Calculated Debye temperature and density for crystals of space group P3m1 that contain carbon

MACE calculations at the MACE-MPA-0 level provide the Debye temperature and density listed here for 10 crystals of space group P3m1 that contain carbon.

\begin{tabular}{lrr}
\hline
crystal & elastic Debye temperature (K) & density (g/cm³) \\
\hline
Hf3Ta3Al2C4 & 437.17 & 11.52 \\
HfTa3Al2C2 & 422.04 & 11.13 \\
TiWC & 459.43 & 10.89 \\
ZrHfCN & 526.81 & 9.87 \\
Zr3Ta3Al2C4 & 486.86 & 8.81 \\
Ti3Ta3Al2C4 & 545.29 & 8.53 \\
Ti3Nb3C2N4 & 691.53 & 6.70 \\
TiNbCN & 679.24 & 6.43 \\
ZrSnC2 & 352.25 & 5.99 \\
Si3Ge2Sn2C3 & 353.93 & 4.87 \\
\hline
\end{tabular}

Of all entries, Hf3Ta3Al2C4 has the highest density, at 11.52 g/cm³, and Si3Ge2Sn2C3 the lowest, at 4.87 g/cm³. For this set of crystals, Debye temperature and density vary without any clear connection. A mean density of 10.84 g/cm³ is found for the 3 crystals that contain hafnium, against 7.46 g/cm³ for the others.